We calculated formation energy, mean nearest-neighbour distance and density for 16 crystals of space group Pmmm with PET-MAD-S 1.6, using UPET, and put the results in the table below. The mean atomic mass is fixed by the formula alone and isn't an output of the calculations.

\begin{tabular}{lrrrr}
\hline
crystal & formation energy (eV/atom) & mean nearest-neighbour distance (Å) & mean atomic mass (u) & density (g/cm³) \\
\hline
CsKPdBr4 & -1.477 & 2.77 & 85 & 3.7 \\
CsPbIBr2 & -1.472 & 3.24 & 125 & 4.7 \\
YIn3N4 & -0.458 & 2.33 & 61 & 7.8 \\
Zr2HfTaSi4 & -0.417 & 2.66 & 82 & 7.8 \\
TiVSi2 & -0.410 & 2.56 & 39 & 4.7 \\
Zr2TiVSi4 & -0.407 & 2.61 & 49 & 5.1 \\
TiTaSi2 & -0.367 & 2.58 & 71 & 7.9 \\
ZrTaSi2 & -0.326 & 2.65 & 82 & 8.1 \\
NaLaSi4 & -0.316 & 2.63 & 46 & 3.6 \\
Na6SiTe & -0.284 & 2.90 & 37 & 1.6 \\
TiVGe2 & -0.267 & 2.59 & 61 & 6.7 \\
BaLaCd10 & -0.236 & 3.00 & 117 & 7.6 \\
AlIn3AsP3 & -0.142 & 2.65 & 67 & 5.5 \\
Ta2AlCu & -0.075 & 2.74 & 113 & 12.1 \\
TiVC2 & -0.033 & 2.09 & 31 & 5.0 \\
AlIn3As4 & 0.075 & 2.83 & 84 & 6.1 \\
\hline
\end{tabular}

- CsPbIBr2 has the largest mean nearest-neighbour distance here, 3.24 Å. At the other end is TiVC2, with 2.09 Å.
- In most cases, a crystal with a larger mean nearest-neighbour distance also has a higher mean atomic mass.
- It doesn't hold for Na6SiTe compared with TiTaSi2. Its mean nearest-neighbour distance is larger (2.90 Å against 2.58 Å), yet its mean atomic mass, at 37 u, is lower than that of TiTaSi2, at 71 u.
- In the series TiVC2 2.09 Å, TiVSi2 2.56 Å, TiVGe2 2.59 Å, one element moves down its group, and mean nearest-neighbour distance increases every time.